For 8 crystals that contain arsenic we have calculated the transverse speed of sound and maximum zone-centre phonon frequency without LO shift with PBEsol, and the runs were done in VASP. The results are tabulated below.

```
crystal,structure,transverse speed of sound (km/s),"max. phonon at Γ, no LO shift (cm⁻¹)"
Al3AsP2,Cc,3.920,430
Nb2AsC,P6_3/mmc,4.052,628
B3SbAs2,I-4m2,4.405,687
MgAs2O6,C2/m,3.022,938
BaAuAs,P6_3/mmc,1.980,152
CdGeAs2,I-42d,2.276,258
In3SbAsP,Pm,2.157,304
GaAlAs2,I-42d,3.029,358
```

There is a general tendency in the table for a higher transverse speed of sound to go with a higher maximum zone-centre phonon frequency without LO shift, although it does not hold for every pair. Al3AsP2 goes against this: its transverse speed of sound is higher than that of MgAs2O6 (3.920 km/s against 3.022 km/s), yet its maximum zone-centre phonon frequency without LO shift is lower (430 cm⁻¹ against 938 cm⁻¹).

With a transverse speed of sound of 3.022 km/s, MgAs2O6 is very near GaAlAs2 at 3.029 km/s. The maximum zone-centre phonon frequency without LO shift is another matter: 938 cm⁻¹ against 358 cm⁻¹. For transverse speed of sound, the extremes are B3SbAs2 at 4.405 km/s and BaAuAs at 1.980 km/s, the former being the highest and the latter the lowest in the set.